# Table of mean nearest-neighbour distance and surface energy: films with (110) faces that contain platinum

The mean nearest-neighbour distance and surface energy below were calculated for 10 films with (110) faces that contain platinum with EAM, using LAMMPS.

| crystal | crystal structure | film | mean nearest-neighbour distance (Å) | surface energy (J/m²) |
|---|---|---|---|---|
| FeCoNiPt(110) | Pmm2 | 8.4 Å | 2.484 | 2.22 |
| FeNi2Pt(110) | Pmmm | 4.1 Å | 2.487 | 2.22 |
| NiCu2Pt(110) | Pmm2 | 6.3 Å | 2.503 | 2.11 |
| FeCo2Pt3(110) | P4/mmm | 5.6 Å | 2.563 | 2.59 |
| Co2CuPt(110) | Pmmm | 8.4 Å | 2.523 | 2.22 |
| Pt(110) | fcc | 15.2 Å | 2.673 | 1.75 |
| FeNiPt2(110) | Pmmm | 8.6 Å | 2.542 | 2.42 |
| AlPt(110) | P4/mmm | 9.1 Å | 2.709 | 0.97 |
| Fe2NiPt(110) | Pmmm | 8.5 Å | 2.492 | 2.13 |
| FeCo2Pt(110) | Pmmm | 4.2 Å | 2.503 | 2.28 |

Mean nearest-neighbour distance ranges from 2.484 Å for FeCoNiPt(110) to 2.709 Å for AlPt(110). No clear link between mean nearest-neighbour distance and surface energy appears here.